Calculated formation energy, bulk modulus, volume per atom and transverse speed of sound of crystals of two elements

Below are calculated values of formation energy, bulk modulus, volume per atom and transverse speed of sound for 9 crystals of two elements. The calculations used PBE+D3(BJ) in the unnamed plane-wave code.

```
crystal	structure	formation energy (eV/atom)	bulk modulus (GPa)	volume per atom (Å³)	transverse speed of sound (km/s)
PdRu3	Cu3Au type	0.233	296	13.728	3.75
Ge3As4	P-43m	0.025	54	22.924	2.42
Si3As4	P-43m	-0.007	64	21.095	3.15
PtSe2	Pa-3	-0.215	124	19.478	1.90
TaSe2	Pa-3	-0.348	114	21.105	1.97
FeSe2	Pa-3	-0.432	137	15.544	3.81
FeSe2	Pnnm	-0.447	131	16.092	3.70
InSe	rock salt	-0.454	56	24.884	1.62
ZrTe2	Pa-3	-0.592	69	29.406	1.75
```

A larger volume per atom usually goes with a lower transverse speed of sound here. This is a tendency, not a strict rule. Compare Ge3As4 with PtSe2. The volume per atom of Ge3As4 is larger, at 22.924 Å³ versus 19.478 Å³. Its transverse speed of sound, at 2.42 km/s versus 1.90 km/s, is higher all the same. The volume per atom hardly separates Si3As4 (21.095 Å³) from TaSe2 (21.105 Å³). The transverse speed of sound does, with 3.15 km/s against 1.97 km/s. Of all entries, FeSe2 (Pa-3) shows the highest transverse speed of sound (3.81 km/s). The lowest transverse speed of sound belongs to InSe (1.62 km/s).